We worked through 10 crystals that contain tungsten in SevenNet, computing the Young's modulus, Poisson's ratio and longitudinal speed of sound of each with SevenNet-l3i5, and the results went into the table below.

| crystal | Young's modulus (GPa) | Poisson's ratio | longitudinal speed of sound (km/s) |
|---|---|---|---|
| W3MoSi7Ge (Cm) | 247.66 | 0.3060 | 6.10 |
| TiWGe (I4mm) | 189.31 | 0.3423 | 5.23 |
| Nb3Ga2W3 (R32) | 178.43 | 0.3511 | 4.87 |
| Zr2TiWSi4 (Pm) | 176.51 | 0.3169 | 6.06 |
| In3WMo2O12 (C2/m) | 166.99 | 0.3384 | 6.21 |
| HfWSiC (R3m) | 166.84 | 0.3545 | 4.84 |
| Nb2W3 (R-3m) | 158.05 | 0.3935 | 4.71 |
| TiAl6W (P4/mmm) | 97.96 | 0.3739 | 5.77 |
| AlW3MoS8 (R3m) | 76.75 | 0.3572 | 4.40 |
| AlWMo3S8 (R3m) | 54.97 | 0.3909 | 4.56 |

- The highest Poisson's ratio in the table belonged to Nb2W3 (0.3935), and the lowest Poisson's ratio belonged to W3MoSi7Ge (0.3060).
- We saw Poisson's ratio run against Young's modulus in the main, so that a higher Young's modulus usually went with a lower Poisson's ratio.
- TiWGe and Zr2TiWSi4 were among the cases that broke the trend. With 189.31 GPa, TiWGe had a Young's modulus that was higher than the 176.51 GPa of Zr2TiWSi4, and still its Poisson's ratio of 0.3423 was higher than the 0.3169 of Zr2TiWSi4.
- When we split the table, the 3 crystals that contain silicon averaged a Poisson's ratio of 0.3258 and the rest one of 0.3639.